For 13 point defects in crystals that contain gallium, the table gives the defect formation energy and maximum shift of a host atom as r2SCAN+D3(BJ) calculations in the unnamed plane-wave code yield them.

| crystal | crystal structure | defect | defect formation energy (eV) | max. shift of a host atom (Å) |
|---|---|---|---|---|
| GaIn3N4 | R3m | Li interstitial, cell of 33 atoms | -0.166 | 0.112 |
| Ga3AsN2 | Cmc2_1 | Ga interstitial, cell of 37 atoms | 5.784 | 0.638 |
| AlGa7Se5S3 | P3m1 | S vacancy (site 2 of 3), cell of 47 atoms | 3.712 | 0.250 |
| Ga6As3P2N | Cm | Ga vacancy (site 2 of 6), cell of 35 atoms | 4.260 | 0.349 |
| ThGaIr | P-62m | Th vacancy, cell of 26 atoms | 4.636 | 0.124 |
| CaGa2O4 | spinel | Ca vacancy, cell of 27 atoms | 9.389 | 0.108 |
| Ga4InCu3O8 | Pmm2 | Cu vacancy (site 1 of 3), cell of 31 atoms | 1.239 | 0.074 |
| AlGaO3 | R32 | O vacancy (site 2 of 2), cell of 39 atoms | 6.866 | 0.123 |
| Al2GaN3 | Cmc2_1 | Ga-on-Al antisite (site 2 of 2), cell of 48 atoms | 1.970 | 0.054 |
| GaInP2 | R-3m | In vacancy, cell of 27 atoms | 2.233 | 0.100 |
| Sc2AlGaO6 | R3 | Sc vacancy (site 2 of 2), cell of 39 atoms | 13.636 | 0.190 |
| Ti3Ga | P6_3/mmc | Ti vacancy, cell of 23 atoms | 2.206 | 0.180 |
| Ga3InS4 | P3m1 | O interstitial, cell of 33 atoms | -2.487 | 0.477 |

The Ga interstitial in Ga3AsN2 has the largest maximum shift of a host atom in the table, 0.638 Å, and the Ga-on-Al antisite in Al2GaN3 the smallest, 0.054 Å. In this set, the defect formation energy does not follow the maximum shift of a host atom in any recognizable way.

The defect energies refer to neutral defects, with atoms exchanged with the pure elements.